### Calculated volume per atom, band gap and density for crystals that contain sulfur

For 10 crystals that contain sulfur, the volume per atom, band gap and density were calculated with PBEsol+U, using VASP 6.6.1, and the results are collected in the following table. The column with the mean atomic mass requires no calculation, since it is determined by the formula alone.

| crystal | volume per atom (Å³) | band gap (eV) | mean atomic mass (u) | density (g/cm³) |
|---|---|---|---|---|
| MgZn5S6 (P3m1) | 19.00 | 2.8 | 45.3 | 3.96 |
| Be4CdSe4S (Imm2) | 18.29 | 2.2 | 49.6 | 4.51 |
| ZnCu2SiSe2S2 (C2) | 18.92 | 1.2 | 55.3 | 4.86 |
| Al2CuAuS4 (I-4) | 19.21 | 1.6 | 55.3 | 4.78 |
| Zn5PbS6 (P3m1) | 20.30 | 0.5 | 60.5 | 4.95 |
| ZnCdSeS (P3m1) | 23.25 | 0.7 | 72.2 | 5.16 |
| ZnCdSeS (R3m) | 23.06 | 0.7 | 72.2 | 5.20 |
| ZnCd3Se2S2 (P3m1) | 24.86 | 0.8 | 78.1 | 5.22 |
| HgS (wurtzite) | 25.52 | 0.0 | 116.3 | 7.57 |
| PbS (P6_3/mmc) | 31.40 | 1.3 | 119.6 | 6.33 |

The density and the band gap tend to move in opposite directions: where the density is higher, the band gap is usually smaller. PbS and Zn5PbS6 form an exception: with density values of 6.33 g/cm³ and 4.95 g/cm³, the band gap of PbS (1.3 eV) is larger than that of Zn5PbS6 (0.5 eV). Of the crystals listed, MgZn5S6 has the largest band gap, 2.8 eV, and HgS the smallest, 0.0 eV.